For 17 germanium-doped crystals, we calculated substitution energy, change in volume per atom and maximum gap near the Fermi level with PBEsol as implemented in the unnamed plane-wave code, and the results are collected below.

```
crystal      crystal structure                                                               defect  substitution energy (eV)  change in volume (%)  max. gap near the Fermi level (eV)
ZnCuAgSnSe4                I-4                                           Ge-doped, cell of 32 atoms                       0.3                  -1.4                                 0.2
GaInN2                      Cm                                           Ge-doped, cell of 36 atoms                       1.1                   0.6                                 0.3
CdS                   wurtzite                                           Ge-doped, cell of 36 atoms                       1.5                   0.6                                 0.7
CdAg2SiS4               Pmn2_1                                           Ge-doped, cell of 32 atoms                       1.0                   0.9                                 0.9
InGaZnO4                   R3m                                           Ge-doped, cell of 28 atoms                       1.5                   1.2                                 1.0
Ga3InP4                   Amm2                                           Ge-doped, cell of 32 atoms                       1.3                   0.7                                 1.0
Ca2NCl                    R-3m                                           Ge-doped, cell of 28 atoms                       3.7                   5.9                                 1.0
ZnGa2O4                 spinel                                           Ge-doped, cell of 28 atoms                       2.3                   3.0                                 1.1
SrBi2O6                  P-31m                                           Ge-doped, cell of 27 atoms                      -0.9                  -3.3                                 1.2
SiC                       P3m1                                           Ge-doped, cell of 70 atoms                       4.1                   2.2                                 1.3
CdCN2                     R-3m                                           Ge-doped, cell of 64 atoms                       2.9                   1.5                                 1.6
MgSiN2                  Pna2_1                                           Ge-doped, cell of 32 atoms                       6.7                   6.0                                 1.9
Y2O3                      C2/m                                           Ge-doped, cell of 45 atoms                       9.8                   3.0                                 1.9
ScGa2InO6                P-3m1                                           Ge-doped, cell of 30 atoms                       1.8                   1.0                                 1.9
BeAg2SiS4                  I-4                                           Ge-doped, cell of 40 atoms                       1.0                   0.7                                 1.9
Ta2O5                     Cmmm  Ge-doped, +0.8% biaxial strain in the (001) plane, cell of 42 atoms                       6.4                  -0.6                                 2.3
MgO                  rock salt                                           Ge-doped, cell of 54 atoms                       5.0                   1.8                                 2.6
```

The substitution energy and the change in volume per atom tend to go up together: where the substitution energy is higher, the change in volume per atom is mostly larger as well. The tendency does not hold for Ge-doped Ta2O5 and Ge-doped InGaZnO4. The substitution energy is 6.4 eV for Ge-doped Ta2O5 and 1.5 eV for Ge-doped InGaZnO4, while the change in volume per atom is -0.6 % and 1.2 % respectively, so the change in volume per atom of Ge-doped Ta2O5 is smaller. Likewise, when we compare Ge-doped CdS with Ge-doped CdAg2SiS4, we see a higher substitution energy for Ge-doped CdS (1.5 eV vs. 1.0 eV) together with a smaller change in volume per atom (0.6 % vs. 0.9 %). All defects here are neutral. Their energies refer to atoms exchanged with the pure elements.